### Calculated distance to the site's neighbours and change in volume per atom of point defects in crystals that contain tin

The table below lists the distance to the site's neighbours and change in volume per atom of 8 point defects in crystals that contain tin, calculated with PBE in the unnamed code.

```json
[
  {"crystal": "Si3Sn", "crystal structure": "P-4m2", "defect": "Ga-doped, cell of 32 atoms", "mean distance to neighbours (Å)": 2.525, "change in volume (%)": 0.4},
  {"crystal": "ZnCdGeSnO6", "crystal structure": "R3", "defect": "Sb-doped, cell of 40 atoms", "mean distance to neighbours (Å)": 2.053, "change in volume (%)": 0.7},
  {"crystal": "Si4Ge2SnC3", "crystal structure": "R3m", "defect": "P-doped, cell of 40 atoms", "mean distance to neighbours (Å)": 2.257, "change in volume (%)": -1.1},
  {"crystal": "ScAuSn", "crystal structure": "half-Heusler", "defect": "Ag-doped, cell of 48 atoms", "mean distance to neighbours (Å)": 2.823, "change in volume (%)": 0.0},
  {"crystal": "LaNi2SiSn", "crystal structure": "I4mm", "defect": "In-doped, cell of 25 atoms", "mean distance to neighbours (Å)": 2.749, "change in volume (%)": 2.8},
  {"crystal": "GeSn7", "crystal structure": "P-43m", "defect": "P-doped, cell of 32 atoms", "mean distance to neighbours (Å)": 2.702, "change in volume (%)": 0.1},
  {"crystal": "Cu2HgSnSe4", "crystal structure": "I-42m", "defect": "25% Mn", "mean distance to neighbours (Å)": 2.522, "change in volume (%)": 3.1},
  {"crystal": "Sn3N4", "crystal structure": "P6_3/m", "defect": "C-doped, cell of 28 atoms", "mean distance to neighbours (Å)": 2.125, "change in volume (%)": 1.2}
]
```

For distance to the site's neighbours, the extremes are Ag-doped ScAuSn with 2.823 Å and Sb-doped ZnCdGeSnO6 with 2.053 Å. Sorting the entries by distance to the site's neighbours gives no recognizable pattern in the change in volume per atom. For Ga-doped Si3Sn and Cu2HgSnSe4 with 25% Mn, the distance to the site's neighbours is nearly identical (2.525 Å, 2.522 Å), while the change in volume per atom is 0.4 % and 3.1 % respectively.